Computed formation energy and mean nearest-neighbour distance for crystals of space group I4/mmm

With PBE in Quantum ESPRESSO, the formation energy and mean nearest-neighbour distance were calculated for 20 crystals of space group I4/mmm. The table collects the results.

| crystal | formation energy (eV/atom) | mean nearest-neighbour distance (Å) |
|---|---|---|
| YSc2AlN4 | -1.53 | 2.154 |
| Y2InN3 | -1.04 | 2.382 |
| Ge3SeS2 | -0.20 | 2.693 |
| Hf4N3 | -1.49 | 2.232 |
| SrFe2P2 | -0.83 | 2.401 |
| Au2Pd | -0.07 | 2.836 |
| SnPb4Se5 | -0.54 | 3.068 |
| Nb2V3C5 | -0.48 | 2.104 |
| SrLi2Ta2O7 | -2.81 | 2.050 |
| SrMg2 | -0.02 | 3.312 |
| Zr2Zn | -0.18 | 2.927 |
| Al3Ru2 | -0.68 | 2.559 |
| LaCu2Ge2 | -0.56 | 2.633 |
| W4Mo | 0.00 | 2.750 |
| Ba3Zr2O7 | -3.18 | 2.278 |
| InAg3 | -0.04 | 2.989 |
| Ti2Zn | -0.16 | 2.823 |
| Hf4WN5 | -1.33 | 2.224 |
| K3Fe2Cl7 | -1.35 | 2.662 |
| Ca2SiO4 | -2.87 | 1.954 |

A larger mean nearest-neighbour distance usually goes with a higher formation energy in this table, with some exceptions. One exception is K3Fe2Cl7: its mean nearest-neighbour distance is larger than that of Nb2V3C5 (2.662 Å against 2.104 Å), yet its formation energy is lower, at -1.35 eV/atom against -0.48 eV/atom. Of the entries, 3 contain oxygen. Their mean formation energy is -2.95 eV/atom, while the remaining crystals average -0.62 eV/atom. The highest formation energy in the table belongs to W4Mo, at 0.00 eV/atom, and the lowest to Ba3Zr2O7, at -3.18 eV/atom.